Results: effective electron mass and minimum direct gap of crystals that contain phosphorus

In the table, 14 crystals that contain phosphorus are listed together with their effective electron mass and minimum direct gap, obtained from LDA calculations performed in CP2K 2026.2. The geometries were taken from an earlier relaxation with r2SCAN. The mean atomic mass in the table is not a calculated result but follows from the chemical formula.

| crystal | structure | mean atomic mass (u) | electron mass (mₑ) | minimum direct gap (eV) |
|---|---|---|---|---|
| Al2Ga4As3P3 | P3m1 | 54 | 0.10 | 0.670 |
| Al5As4P | R3m | 47 | 0.37 | 1.939 |
| Mg2PCl | P-6m2 | 29 | 0.26 | 0.741 |
| Na3AlP2 | Ibam | 26 | 0.20 | 1.447 |
| Al7GaP8 | Pm | 32 | 0.32 | 1.762 |
| Ga2In3P5 | C2 | 64 | 0.05 | 0.723 |
| Al6Sb5P | Pmm2 | 67 | 0.19 | 0.669 |
| Al4As3P | R3m | 45 | 0.36 | 1.963 |
| Sc3Al3Ga2P8 | Cmm2 | 38 | 0.32 | 0.721 |
| Al7As5P2 | R3m | 45 | 0.35 | 1.998 |
| HgP4 | P4_12_12 | 65 | 0.20 | 0.386 |
| CdP4 | P4_12_12 | 47 | 0.88 | 1.083 |
| GaIn5P6 | P-4m2 | 69 | 0.04 | 0.416 |
| Al2Ga2InP5 | Imm2 | 46 | 0.29 | 1.332 |

A broad positive relation between minimum direct gap and effective electron mass is observed: a larger minimum direct gap mostly goes with a larger effective electron mass. A counterexample is Na3AlP2, whose minimum direct gap (1.447 eV) is larger than that of Sc3Al3Ga2P8 (0.721 eV) but whose effective electron mass (0.20 mₑ) is smaller than the value for Sc3Al3Ga2P8 (0.32 mₑ). A further exception is found for Ga2In3P5 and HgP4: Ga2In3P5 has the larger minimum direct gap (0.723 eV against 0.386 eV), yet its effective electron mass is smaller than that of HgP4 (0.05 mₑ against 0.20 mₑ). Of the crystals listed, Al7As5P2 has the largest minimum direct gap, 1.998 eV, and HgP4 has the smallest minimum direct gap, 0.386 eV.